The table lists band gaps for 6 crystals of space group Pmm2 that contain sulfur, calculated with LDA in Quantum ESPRESSO. The geometries of the crystals come from an earlier relaxation with r2SCAN. The mean atomic mass in the table comes from the formula of each crystal rather than from the calculations.

| crystal | band gap (eV) | mean atomic mass (u) |
|---|---|---|
| ZnHg3Se2S2 | 0.000 | 111.2 |
| ZnCdHg2Se2S2 | 0.000 | 100.1 |
| ZnCd3Se2S2 | 0.552 | 78.1 |
| ScCuTeS | 0.000 | 67.0 |
| Zn4SeS3 | 1.539 | 54.6 |
| Mg2Zn2SeS3 | 1.970 | 44.3 |

In most pairs of crystals, the one with the larger band gap has the lower mean atomic mass. The tendency does not hold for ZnCd3Se2S2 and ScCuTeS. Although the band gap of ZnCd3Se2S2 is larger (0.552 eV compared with 0.000 eV), its mean atomic mass of 78.1 u is higher than the 67.0 u of ScCuTeS. Measured band gaps are usually larger than those calculated with LDA.